**Computed Young's modulus and bulk modulus for a set of crystals of two elements**

This memo collects calculated Young's modulus and bulk modulus for 17 crystals of two elements. The calculations were run with SevenNet-l3i5 in SevenNet.

```
crystal	Young's modulus (GPa)	bulk modulus (GPa)
BaCa5 (C2/m)	17	14
Li11Co2 (I-43m)	36	23
Bi3Sb5 (Cm)	35	39
Mg2Al5 (I4/mmm)	29	57
Te3Se (Im-3m)	25	58
Zr5Se4 (I4/m)	83	69
Th5Sb3 (P6_3/mcm)	58	72
FeCo7 (P-6m2)	178	112
WO3 (P6/mmm)	252	163
ZrO2 (I4_1/amd)	103	175
AuPt (WC type)	123	195
FeNi3 (Cu3Au type)	224	197
Fe5Mo3 (Im-3m)	209	234
TiMo6 (Fmmm)	107	239
TaCo3 (Cu3Au type)	203	244
TiN (rock salt)	362	290
MnCo3 (P4/mmm)	306	473
```

At the upper end of the bulk modulus values is MnCo3, with 473 GPa. At the lower end is BaCa5, with 14 GPa. In most cases, a higher bulk modulus goes together with a higher Young's modulus. Compare TiMo6 and WO3: the bulk modulus is higher for TiMo6 (239 GPa as opposed to 163 GPa), yet the Young's modulus of TiMo6 is lower, at 107 GPa against 252 GPa.